## Ionisation energy and minimum direct gap across a set of films with (11-20) faces

These 7 films with (11-20) faces are listed with their ionisation energy and minimum direct gap, which we calculated with r2SCAN+D4 in the unnamed code. We used structures already relaxed with PBE and did not relax them again.

```
crystal          crystal structure    film  ionisation energy (eV)  minimum direct gap (eV)
CdHgTeS(11-20)                P3m1   8.9 Å                    5.78                      1.3
MgHgTeSe(11-20)                R3m  11.2 Å                    5.54                      1.4
InCuO2(11-20)             P6_3/mmc   8.4 Å                    4.63                      0.4
GaInAs2(11-20)                P3m1   8.4 Å                    5.36                      1.4
Ga5As2P3(11-20)                R3m   5.9 Å                    5.48                      0.9
Al2PN(11-20)                  P3m1  12.2 Å                    5.15                      1.2
Mg3ZnO4(11-20)                R-3m   6.0 Å                    5.02                      1.9
```

The ionisation energy spans from InCuO2(11-20), at 4.63 eV, to CdHgTeS(11-20), at 5.78 eV. Sorting by minimum direct gap does not put the ionisation energy in any recognisable order.